### Results for crystals of space group P4/mmm that contain nickel: maximum zone-centre phonon frequency without LO shift and density

This entry gives the calculated maximum zone-centre phonon frequency without LO shift and density for 11 crystals of space group P4/mmm that contain nickel, obtained with PBE in GPAW.

```
crystal   max. phonon at Γ, no LO shift (cm⁻¹)  density (g/cm³)
In3Ni                                      144              7.8
CoNiSn2                                    167              9.2
Zn2NiHg                                    199             10.3
Zn2CdNi                                    201              8.2
Zn2GaNi3                                   236              8.5
Fe2CoNi                                    252              8.2
FeNi                                       289              8.4
Al5Ni                                      306              3.6
Al2NiRu                                    375              6.9
Al2NiRh                                    384              6.9
CoNiSi4                                    411              4.9
```

The table places Zn2NiHg at the top in density with 10.3 g/cm³ and Al5Ni at the bottom with 3.6 g/cm³. As a rule, the density is lower where the maximum zone-centre phonon frequency without LO shift is higher, with some exceptions.

One exception involves Zn2GaNi3 and In3Ni. The maximum zone-centre phonon frequency without LO shift of Zn2GaNi3 (236 cm⁻¹) exceeds that of In3Ni (144 cm⁻¹), while its density (8.5 g/cm³) is higher than that of In3Ni (7.8 g/cm³). Averaged over the 3 crystals that contain aluminium, the density is 5.8 g/cm³. The remaining crystals average 8.2 g/cm³.